Cerium-doped crystals compared by distance to the site's neighbours, gap between filled and empty levels and change in volume per atom

The table below lists the distance to the site's neighbours, gap between filled and empty levels and change in volume per atom of 10 cerium-doped crystals, all calculated with PBE in VASP.

| crystal | crystal structure | defect | mean distance to neighbours (Å) | gap between filled and empty levels (eV) | change in volume (%) |
|---|---|---|---|---|---|
| In2O3 | Ia-3 | Ce-doped, cell of 40 atoms | 2.2914 | 0.000 | 2.089 |
| La2O3 | P-3m1 | Ce-doped, cell of 30 atoms | 2.5127 | 0.000 | -0.411 |
| AlGaO3 | R32 | Ce-doped, cell of 40 atoms | 2.3306 | 0.000 | 4.814 |
| LaAgO2 | R-3m | Ce-doped, cell of 28 atoms | 2.3876 | 0.000 | -0.672 |
| Al2O3 | C2/m | Ce-doped, cell of 30 atoms | 2.1863 | 0.085 | 7.215 |
| Si2GeSn3N8 | Pm | Ce-doped, cell of 28 atoms | 2.2344 | 1.077 | 1.119 |
| Si3N4 | P6_3/m | Ce-doped, cell of 28 atoms | 2.1306 | 1.127 | 6.676 |
| Si3Ge3N8 | P-6 | Ce-doped, cell of 28 atoms | 2.1446 | 1.323 | 6.645 |
| Si2GeN4 | Pm | Ce-doped, cell of 28 atoms | 2.1249 | 1.392 | 6.780 |
| Si5GeN8 | R-3m | Ce-doped, cell of 56 atoms | 2.1247 | 1.719 | 3.636 |

The mean gap between filled and empty levels is 0.017 eV among the 5 crystals that contain oxygen and 1.328 eV among those that do not. As a general trend, a crystal with a larger distance to the site's neighbours tends to have a smaller gap between filled and empty levels. The trend does not hold for Ce-doped Si2GeSn3N8 and Ce-doped Al2O3. Although the distance to the site's neighbours of Ce-doped Si2GeSn3N8 is larger (2.2344 Å against 2.1863 Å), its gap between filled and empty levels of 1.077 eV is larger than the 0.085 eV of Ce-doped Al2O3.